### Formation energy, mean nearest-neighbour distance and density computed for crystals of space group P4/mmm that contain vanadium

This table contains calculated values of formation energy, mean nearest-neighbour distance and density for 18 crystals of space group P4/mmm that contain vanadium. The calculations used PET-OMat-S and were carried out in UPET 0.3.1. Mean atomic mass is listed for reference. It is determined by the formula and not by the calculations.

```
crystal     formation energy (eV/atom)  mean nearest-neighbour distance (Å)  density (g/cm³)  mean atomic mass (u)
TiVN2                            -1.39                                 2.10              5.7                  31.7
V2CN                             -0.75                                 2.07              6.0                  32.0
VCrN2                            -0.74                                 2.05              6.2                  32.7
ZrTi2VN4                         -1.55                                 2.07              6.0                  36.7
ZrVCN                            -0.88                                 2.16              6.3                  42.0
ZrVN2                            -1.32                                 2.20              6.6                  42.5
Ti2VSi                           -0.42                                 2.69              4.9                  43.7
HfTiV2C2N2                       -0.97                                 2.08              7.8                  47.5
V2MnFe                           -0.22                                 2.48              7.5                  53.2
VCo4Ni5                           0.08                                 2.45              8.6                  58.0
VCu3                              0.06                                 2.52              8.2                  60.4
VW2MoSi8                         -0.40                                 2.58              7.6                  61.6
VAl2Fe4W                         -0.34                                 2.50              8.8                  64.0
V6PdPt                           -0.18                                 2.63              9.0                  75.9
HfV3                              0.08                                 2.66              8.8                  82.8
TaVCo2                           -0.14                                 2.51             11.1                  87.4
V2FeAu                            0.02                                 2.46             10.5                  88.7
HfVSe4                           -0.64                                 2.75              6.9                  90.9
```

Mean formation energy: -1.09 eV/atom for the 7 crystals that contain nitrogen, -0.19 eV/atom for the remaining crystals. On the whole, density follows formation energy. Entries with a higher formation energy mostly show a higher density. The tendency does not hold for Ti2VSi compared with ZrVN2. Although the formation energy of Ti2VSi is higher (-0.42 eV/atom against -1.32 eV/atom), its density, 4.9 g/cm³, is lower than the 6.6 g/cm³ of ZrVN2.